### Mean nearest-neighbour distance and Young's modulus of crystals that contain aluminium

For 9 crystals that contain aluminium, the mean nearest-neighbour distance and Young's modulus were computed at the HSE12s level in the unnamed plane-wave code and are listed here.

| crystal | structure | mean nearest-neighbour distance (Å) | Young's modulus (GPa) |
|---|---|---|---|
| AlGaAg2O4 | R-3m | 1.985 | 152 |
| Al4Co2AgRu | I4/mmm | 2.461 | 279 |
| Al2NiPt | Heusler | 2.571 | 143 |
| Al2NiCu | Heusler | 2.523 | 181 |
| Al4Co2RhRu | I4/mmm | 2.489 | 363 |
| AlGaCu2O4 | R-3m | 1.874 | 194 |
| Al3NiAg2 | P4/mmm | 2.653 | 107 |
| AlGaAu2O4 | R-3m | 1.984 | 195 |
| Al2NiAg | Heusler | 2.622 | 119 |

- The mean nearest-neighbour distance ranged from 1.874 Å for AlGaCu2O4 to 2.653 Å for Al3NiAg2.
- On the whole, the Young's modulus tended to be lower where the mean nearest-neighbour distance was larger.
- Comparing Al4Co2RhRu with AlGaCu2O4 gave an exception. Al4Co2RhRu had a larger mean nearest-neighbour distance, 2.489 Å against 1.874 Å, and still a Young's modulus that was higher, 363 GPa against 194 GPa.